### Bulk modulus and shear modulus for a set of crystals of three elements

The table below lists the bulk modulus and shear modulus of 14 crystals of three elements, all calculated with MACE-MPA-0 in MACE 0.3.16.

```
crystal            bulk modulus (GPa)  shear modulus (GPa)
Na5InSe4 (P2_1/m)                20.6                  9.0
In2TeSe (Pmn2_1)                 18.6                  9.8
Pd4Te5S3 (R3)                    54.7                 11.4
In3SbAs2 (Cm)                    45.8                 18.1
GaCuS2 (P3m1)                    67.1                 25.0
GaAlSb2 (Pmc2_1)                 51.1                 25.8
NiPd3Si4 (R3)                   138.2                 26.7
Fe3NiSi8 (Pmmm)                 152.2                 31.2
Y2BiSb (P4/mmm)                  55.0                 32.9
CoNi4Si10 (C2/m)                176.4                 56.6
TaAlO4 (C2/m)                   172.2                 76.7
MgTiO3 (R-3)                    160.8                 85.6
Ge2Sn3O10 (Cmmm)                186.3                 98.5
Ti2NbN3 (I4/mmm)                267.8                134.9
```

The shear modulus ranges from 9.0 GPa for Na5InSe4 up to 134.9 GPa for Ti2NbN3. Broadly speaking, where the bulk modulus is higher, the shear modulus is higher as well. Compared with Y2BiSb, NiPd3Si4 has the higher bulk modulus (138.2 GPa against 55.0 GPa), yet its shear modulus of 26.7 GPa is lower than the 32.9 GPa of Y2BiSb.